Formation energy and density of states at the Fermi level of crystals that contain silicon, computed values

Listed here are 13 crystals that contain silicon together with their formation energy and density of states at the Fermi level, which were computed with PBE using SIESTA. The column of mean atomic masses is taken from the formulas and does not come from the calculations.

| crystal | mean atomic mass (u) | formation energy (eV/atom) | DOS at the Fermi level (states/eV per atom) |
|---|---|---|---|
| Co3PtSi3Ge (Pm) | 66 | -0.457 | 0.317 |
| NiSi (P2_13) | 43 | -0.417 | 0.325 |
| Pd4SiGe3 (R3) | 84 | -0.337 | 0.319 |
| Au4SiPbP4 (Amm2) | 115 | 0.045 | 0.292 |
| LaNbSi2 (Pmn2_1) | 72 | -0.562 | 0.345 |
| Ni4SiGe3 (R3) | 60 | -0.188 | 0.320 |
| Ti3PtSi3Ge (Pm) | 62 | -0.447 | 0.666 |
| TaMoSi2Ge2 (Cm) | 80 | -0.260 | 0.282 |
| TaNbSi2Ge2 (Cm) | 79 | -0.297 | 0.296 |
| PtIrSi2 (Pmn2_1) | 111 | -0.701 | 0.131 |
| TaVSi2Ge2 (Cm) | 72 | -0.235 | 0.350 |
| CoIrRuSi6 (I4mm) | 58 | -0.361 | 0.428 |
| PtIr3Si3Ge (Pm) | 116 | -0.610 | 0.235 |

Among the entries, Ti3PtSi3Ge has the highest density of states at the Fermi level at 0.666 states/eV per atom, while PtIrSi2 has the lowest, at 0.131 states/eV per atom. The density of states at the Fermi level and the mean atomic mass tend to move in opposite directions: where the density of states at the Fermi level is higher, the mean atomic mass is mostly lower.

Ti3PtSi3Ge and NiSi go against this: Ti3PtSi3Ge has the higher density of states at the Fermi level of the two (0.666 states/eV per atom against 0.325 states/eV per atom), yet its mean atomic mass is higher (62 u against 43 u). NiSi and Pd4SiGe3 have nearly the same density of states at the Fermi level, 0.325 states/eV per atom and 0.319 states/eV per atom, but clearly different values of the mean atomic mass, 43 u and 84 u.